### Crystals that contain selenium and their calculated effective electron mass and band gap

Gathered in the table are 15 crystals that contain selenium, together with their effective electron mass and band gap as calculated with VASP using LAK. All crystals were first relaxed at the rev-vdW-DF2 level, and these structures were then used throughout.

```
crystal      structure  electron mass (mₑ)  band gap (eV)
ZrSn2Se6          C2/m               1.265           0.46
SnSe              Cmcm               0.212           0.56
GeSn2Se3S3        P3m1               0.411           0.56
GePbSeS             Pm               0.450           0.57
GeBi2Te2Se2        R3m               0.173           0.77
Pb4TeSe2S           Pm               0.365           0.77
Ge3SnSe4            Pm               0.238           0.88
SnSe              Pnma               0.217           0.99
WMo3Se8          P-6m2               0.586           1.02
Ge8Se7S             Pm               0.250           1.03
B2SeC              R3m               0.520           1.05
Ge2SeS          Pmn2_1               0.290           1.10
B2SeC             P3m1               0.965           1.12
CdPSe3             R-3               0.230           2.00
Pb3SeO6           Cmcm               0.619           2.22
```

Of the crystals in the table, ZrSn2Se6 has the largest effective electron mass, at 1.265 mₑ, while GeBi2Te2Se2 has the smallest, at 0.173 mₑ. The band gaps do not follow the effective electron masses in any recognisable way across these crystals.